Calculated values: electron affinity, band gap and surface energy of films with (100) faces

For 6 films with (100) faces, the electron affinity, band gap and surface energy were computed with r2SCAN using VASP 6.6.1, and the results are given in the table.

```
crystal          crystal structure    film  electron affinity (eV)  band gap (eV)  surface energy (J/m²)
SiO2(100)                 P4_12_12  10.1 Å                     4.0           3.04                   2.22
YSc4N5(100)                   I4/m   3.6 Å                     2.4           1.28                   1.69
Sc2O3(100)                    C2/m  11.3 Å                     2.5           4.27                   1.13
AlGa4P5(100)                  Imm2   5.8 Å                     5.0           0.74                   1.01
BeAg2SnSe4(100)                I-4   5.9 Å                     5.3           0.20                   0.58
CsRbO2(100)                   Imm2   6.3 Å                     0.9           1.13                   0.44
```

Of the crystals listed, Sc2O3(100) has the largest band gap, at 4.27 eV, and BeAg2SnSe4(100) has the smallest, at 0.20 eV. As a rule, though with some exceptions, the surface energy is higher for crystals whose band gap is larger. The tendency does not hold for Sc2O3(100) and SiO2(100): Sc2O3(100) has the larger band gap of the two, 4.27 eV against 3.04 eV, but its surface energy, 1.13 J/m², is lower than that of SiO2(100), 2.22 J/m². Averaged over the 3 crystals that contain oxygen, the band gap is 2.81 eV. The remaining crystals give a mean of 0.74 eV.